Crystals with the rutile structure: band gaps

Here we have calculated the band gaps for 6 crystals with the rutile structure, using AM05 as the method and Elk 10.4.9 as the program, and collected the results in a table. The geometry of each crystal was taken from a previous relaxation, which used r2SCAN as its method. We should keep in mind that the mean atomic mass is fixed by the formula and is therefore not a calculated result.

| crystal | band gap (eV) | mean atomic mass (u) |
|---|---|---|
| MgH2 | 3.6 | 8.8 |
| CaH2 | 2.8 | 14.0 |
| ZnH2 | 0.9 | 22.5 |
| TiO2 | 1.8 | 26.6 |
| CdH2 | 0.5 | 38.1 |
| HfO2 | 3.9 | 70.2 |

For these crystals, the mean atomic mass varies without any clear link to the band gap.